This table lists the bulk modulus, shear modulus, minimum optical phonon frequency and volume per atom of 8 crystals of space group Pm that contain silicon. We calculate all values with SevenNet-0 in SevenNet 0.13.0.

| crystal | bulk modulus (GPa) | shear modulus (GPa) | min. optical phonon at Γ (cm⁻¹) | volume per atom (Å³) |
|---|---|---|---|---|
| NiPt3Si4 | 163.04 | 34.65 | 35.26 | 14.60 |
| Ni4Si3Ge | 156.98 | 35.47 | 103.21 | 12.56 |
| Ni2AuPtSi4 | 134.86 | 23.13 | 44.03 | 14.26 |
| Ni4Pt4Si7Ge | 162.63 | 36.24 | 51.15 | 14.04 |
| Pt4Si3Ge3 | 107.33 | 18.53 | 31.09 | 17.33 |
| Ta2W2Si5Ge3 | 168.73 | 53.32 | 63.24 | 14.95 |
| Ni3IrSi3Ge | 165.70 | 36.21 | 90.24 | 13.15 |
| ZrHfRe2Si2 | 198.01 | 51.39 | 58.86 | 16.12 |

The bulk modulus ranges from 107.33 GPa for Pt4Si3Ge3 to 198.01 GPa for ZrHfRe2Si2. The bulk modulus and the shear modulus tend to rise together: a higher bulk modulus usually comes with a higher shear modulus. The tendency does not hold for NiPt3Si4 and Ni4Si3Ge. Although NiPt3Si4 has a higher bulk modulus (163.04 GPa, against 156.98 GPa for Ni4Si3Ge), its shear modulus of 34.65 GPa is lower than the 35.47 GPa of Ni4Si3Ge. The 4 crystals that contain platinum have a mean bulk modulus of 141.97 GPa. The others average 172.35 GPa.